Gathered in the table are 13 oxygen-doped crystals that contain nitrogen, together with their density of states near the Fermi level, distance to the site's neighbours and substitution energy as calculated with VASP using PBEsol.

```
crystal    crystal structure                     defect  DOS within 0.4 eV of the Fermi level (states/eV per atom)  mean distance to neighbours (Å)  substitution energy (eV)
Zr4C3N                  R-3m  O-doped, cell of 32 atoms                                                      0.199                             2.37                      -1.8
ZrN                rock salt  O-doped, cell of 32 atoms                                                      0.314                             2.36                      -1.4
ZrHf5N6                 P2/m  O-doped, cell of 24 atoms                                                      0.302                             2.31                      -1.0
ScN                rock salt  O-doped, cell of 32 atoms                                                      0.070                             2.27                      -3.2
HfTi2N3               I4/mmm  O-doped, cell of 30 atoms                                                      0.384                             2.25                      -1.4
TaNbN2                  Pmm2  O-doped, cell of 24 atoms                                                      0.105                             2.24                      -0.5
TaMoN2                 P-3m1  O-doped, cell of 36 atoms                                                      0.397                             2.23                      -0.8
MoN                   P6_3mc  O-doped, cell of 32 atoms                                                      0.381                             2.23                      -1.0
Zr2HfTiN2               Amm2  O-doped, cell of 24 atoms                                                      0.510                             2.20                      -1.4
TiMoN2                 P-6m2  O-doped, cell of 36 atoms                                                      0.527                             2.18                      -0.8
TiN                NiAs type  O-doped, cell of 36 atoms                                                      0.382                             2.15                      -1.9
V2N                    P-31m  O-doped, cell of 27 atoms                                                      0.633                             2.00                      -0.7
Cr2N                   P-31m  O-doped, cell of 27 atoms                                                      1.072                             1.92                      -0.2
```

At one end of the range of densities of states near the Fermi level stands O-doped Cr2N with 1.072 states/eV per atom, at the other O-doped ScN with 0.070 states/eV per atom. Taken together, the entries show the distance to the site's neighbours falling as the density of states near the Fermi level grows in most cases, so that a higher density of states near the Fermi level mostly goes with a smaller distance to the site's neighbours.

One pair that goes against it is O-doped ZrN and O-doped TaNbN2. Although O-doped ZrN has the higher density of states near the Fermi level, 0.314 states/eV per atom compared with 0.105 states/eV per atom, its distance to the site's neighbours of 2.36 Å is larger than the 2.24 Å of O-doped TaNbN2. Another case runs against the tendency. Although the density of states near the Fermi level of O-doped Zr4C3N (0.199 states/eV per atom) is higher than that of O-doped ScN (0.070 states/eV per atom), its distance to the site's neighbours, at 2.37 Å, is larger than the 2.27 Å found for O-doped ScN. The defect energies are for neutral defects, with atoms exchanged with the pure elements.